This table covers 7 crystals that contain barium. For each, the band gap and effective hole mass were computed with PBEsol. VASP 6.6.1 was used.

```
crystal,structure,band gap (eV),hole mass (mₑ)
Ba4Cu2P3Cl3,C2/m,0.30,0.8
BaZrN2,P4/nmm,0.93,0.5
BaTiO3,C222_1,1.98,2.1
Ba3Sr2CaO6,P-62m,2.68,0.9
Ba2Sr3Ta2Nb2O15,P3m1,3.06,1.4
Ba2Na2H3F3,P-4m2,3.29,2.0
Ba3TaNbO8,R3m,4.45,2.2
```

On the whole, the band gap is larger in crystals whose effective hole mass is larger. The trend is not without exceptions. One exception is BaTiO3 compared with Ba2Sr3Ta2Nb2O15: BaTiO3 has the larger effective hole mass of the two (2.1 mₑ against 1.4 mₑ), yet its band gap is smaller (1.98 eV against 3.06 eV). Of all entries, the effective hole mass of Ba3TaNbO8 is largest (2.2 mₑ). That of BaZrN2 is smallest (0.5 mₑ).

The band gaps obtained with PBEsol are usually smaller than measured band gaps.